### Results: lattice parameter a, band gap and density of crystals of space group R3m

The values of lattice parameter a, band gap and density shown here for 7 crystals of space group R3m come from MS-PBEl calculations carried out in VASP 6.6.1. The column for mean atomic mass is derived from the formula alone and is not a calculated result.

```
crystal    a (Å)  band gap (eV)  density (g/cm³)  mean atomic mass (u)
ScZnGaO4  3.3068            2.6              5.0                    35
Si3Ge     3.8928            0.9              3.1                    39
Si3Sn     4.0518            0.5              3.6                    51
HfTiCN    3.1460            0.0              9.5                    63
ZrTiCN    3.1722            0.0              6.1                    41
Si3C      3.4162            0.0              2.7                    24
TiMoCN    3.0347            0.0              7.0                    42
```

On the whole, crystals with a higher density have a smaller lattice parameter a, though the trend is not strict. Comparing Si3Sn and Si3C shows an exception. The density is higher for Si3Sn (3.6 g/cm³) than for Si3C (2.7 g/cm³). The lattice parameter a, however, is larger for Si3Sn (4.0518 Å) than for Si3C (3.4162 Å). Of the crystals in the table, 3 contain silicon. Their mean lattice parameter a is 3.7869 Å, while that of the others is 3.1649 Å.